The table below lists the density, volume per atom and band gap of 7 crystals of space group P-6m2 that contain oxygen, calculated with PBE in Quantum ESPRESSO.

| crystal | density (g/cm³) | volume per atom (Å³) | band gap (eV) |
|---|---|---|---|
| MgGa2SiO6 | 4.58 | 10.446 | 0.6 |
| MgSc2SiO6 | 3.60 | 10.978 | 2.2 |
| Sc2AlGaO6 | 4.27 | 10.986 | 3.0 |
| MgVCu2O4 | 4.73 | 11.695 | 0.0 |
| BaCaV2O6 | 4.76 | 13.078 | 0.0 |
| CaZnO2 | 3.99 | 14.287 | 0.8 |
| LaCuSO | 5.07 | 20.531 | 0.1 |

Of all entries, LaCuSO has the highest density, at 5.07 g/cm³, while MgSc2SiO6 has the lowest density, at 3.60 g/cm³. A higher density mostly goes together with a smaller band gap in this table. An exception is found for LaCuSO and MgVCu2O4: LaCuSO has the higher density of the two (5.07 g/cm³ against 4.73 g/cm³), yet its band gap is larger (0.1 eV against 0.0 eV).